### Density of states near the Fermi level and work function of films that contain cobalt

For 10 films that contain cobalt, the density of states near the Fermi level and work function given below were obtained from r2SCAN calculations performed in the unnamed code. The calculations used structures previously relaxed with PBEsol.

```
crystal            crystal structure                    film  DOS within 0.2 eV of the Fermi level (states/eV per atom)  work function (eV)
FeCo(001)                          –  8 Å, Fe at the surface                                                       0.56                 4.9
CoNiSi4(11-20)                  R-3m                   3.8 Å                                                       0.44                 4.7
CoPd(11-20)                  WC type                   8.0 Å                                                       0.85                 4.5
Ta2CoRu(110)                  P4/mmm                   8.5 Å                                                       0.82                 4.5
CoRuSi2(001)                    P2_1                   9.1 Å                                                       0.41                 4.5
CoCu(11-20)                  WC type                   3.7 Å                                                       0.52                 4.4
Ti2CoCuSb2(11-20)                R3m                   6.3 Å                                                       0.69                 4.4
CoAg(11-20)                  WC type                   6.7 Å                                                       0.55                 4.3
CoCuAg(11-20)                   P3m1                   4.0 Å                                                       0.45                 4.3
CrCoSi2(001)                    P2_1                   4.5 Å                                                       0.51                 4.1
```

With 4.9 eV, FeCo(001) shows the largest work function of the crystals listed, whereas CrCoSi2(001) shows the smallest work function, 4.1 eV. The work function shows no systematic dependence on the density of states near the Fermi level among these crystals.